The table lists density of states near the Fermi level and maximum shift of a host atom for 9 point defects in crystals that contain hafnium, all calculated with r2SCAN in VASP 6.6.1.

| crystal | crystal structure | defect | DOS within 0.4 eV of the Fermi level (states/eV per atom) | max. shift of a host atom (Å) |
|---|---|---|---|---|
| Zr2HfTiN4 | R3m | Zr-on-Ti antisite, cell of 32 atoms | 0.33 | 0.06 |
| ZrHfN2 | R-3m | Hf-on-Zr antisite, cell of 28 atoms | 0.31 | 0.05 |
| Hf4BC3 | Pm-3m | Hf vacancy (next to 6 C), cell of 31 atoms | 0.34 | 0.11 |
| ZrHf3N4 | Pmmm | C interstitial, cell of 33 atoms | 0.27 | 1.38 |
| HfTi3N4 | R-3m | N interstitial, cell of 33 atoms | 0.36 | 0.66 |
| HfSi | Pnma | Si interstitial, cell of 33 atoms | 0.31 | 0.32 |
| HfBe2 | P6/mmm | Hf vacancy, cell of 35 atoms | 0.50 | 0.12 |
| HfPtSi2 | Pmn2_1 | Pt vacancy, cell of 31 atoms | 0.33 | 0.15 |
| ZrHfSe4 | R-3m | Se vacancy (next to 3 Hf, 3 Se and 1 Zr), cell of 23 atoms | 0.37 | 0.72 |

Of the crystals in the table, the Hf vacancy in HfBe2 has the highest density of states near the Fermi level, 0.50 states/eV per atom, and the C interstitial in ZrHf3N4 the lowest density of states near the Fermi level, 0.27 states/eV per atom. Here, knowing the maximum shift of a host atom of a crystal says little about its density of states near the Fermi level.